The table below gives bulk modulus, mean nearest-neighbour distance, Poisson's ratio and Debye temperature for 15 crystals of four elements. All values were obtained from SevenNet-0 calculations carried out in SevenNet 0.13.0. It should be kept in mind that these calculations do not establish whether every crystal listed can be made. Some exist only on paper.

```
crystal	structure	bulk modulus (GPa)	mean nearest-neighbour distance (Å)	Poisson's ratio	elastic Debye temperature (K)
Cs2Sn2BrCl5	I4/mmm	20.52	3.06	0.3523	140.8
KBa4P3O	I4/mcm	28.12	2.70	0.2970	188.0
MgCdSeS	P3m1	44.75	2.56	0.3625	210.0
NaLi4Ag3S4	P-43m	45.28	2.63	0.3669	238.6
Al2In3As4P	R3m	50.93	2.54	0.3320	229.8
Mg2Ge2AsP3	C2	58.81	2.42	0.3528	286.2
AlGa7SbP7	Cm	70.51	2.39	0.3177	320.0
MnNi2Pd3Ge3	Amm2	115.32	2.49	0.4158	208.6
Sn4BiSb3O14	R-3m	158.41	2.15	0.3189	425.0
Fe3Co4Ni4Pt	Pmm2	162.29	2.48	0.3596	332.1
CoNiAsP	P3m1	166.88	2.33	0.4241	278.1
TaNbAsP	Pm	170.95	2.55	0.3400	334.1
TaMnAlRu	F-43m	197.38	2.64	0.3684	320.6
BeFeCoSi	F-43m	207.74	2.33	0.3678	479.1
Si2GePbO8	C2/m	228.26	1.85	0.3101	607.1
```

- Crystals with a higher bulk modulus tend to have a higher Debye temperature as well, although the trend is not strict.
- MnNi2Pd3Ge3 runs against this trend. Its bulk modulus is higher than that of NaLi4Ag3S4 (115.32 GPa against 45.28 GPa), yet its Debye temperature is lower (208.6 K against 238.6 K).
- A further exception is found for TaMnAlRu and Sn4BiSb3O14: TaMnAlRu has the higher bulk modulus (197.38 GPa against 158.41 GPa), yet its Debye temperature of 320.6 K is lower than the value of 425.0 K for Sn4BiSb3O14.
- Taking only the 3 crystals that contain cobalt, the mean bulk modulus comes to 178.97 GPa. Over all other entries it is 99.10 GPa.